We computed the substitution energy and gap between filled and empty levels of 12 selenium-doped crystals at the r2SCAN level in the unnamed plane-wave code, and the table gathers the values.

```
crystal,crystal structure,defect,substitution energy (eV),gap between filled and empty levels (eV)
CN,Pnnm,"Se-doped, cell of 64 atoms",9.2,1.58
MgWO4,P2/c,"Se-doped, cell of 24 atoms",5.5,2.20
GaAlN2,P3m1,"Se-doped, cell of 48 atoms",5.3,0.00
ZnO,rock salt,"Se-doped, cell of 54 atoms",4.4,1.16
InAs,zinc blende,"Se-doped, cell of 32 atoms",3.2,0.00
Ga6PN5,Cm,"Se-doped, cell of 24 atoms",2.3,0.00
YN,rock salt,"Se-doped, cell of 54 atoms",1.3,0.00
AlGa2AsP2,P3m1,"Se-doped, cell of 24 atoms",0.7,0.00
CuCSN,R3m,"Se-doped, cell of 32 atoms",0.6,2.35
Zr3Hf2S10,–,"Se-doped, sheet, cell of 30 atoms",0.4,1.52
MgCd5S6,P3m1,"Se-doped, cell of 36 atoms",0.2,1.74
HgTe,P3_221,"Se-doped, cell of 24 atoms",-0.1,1.03
```

Of the crystals listed, 3 contain gallium. Their gap between filled and empty levels averages 0.00 eV, against 1.29 eV for the remaining ones. In this table, the gap between filled and empty levels shows no clear dependence on the substitution energy.

We treat the defects as neutral and take their energies with respect to exchanging atoms with the pure elements.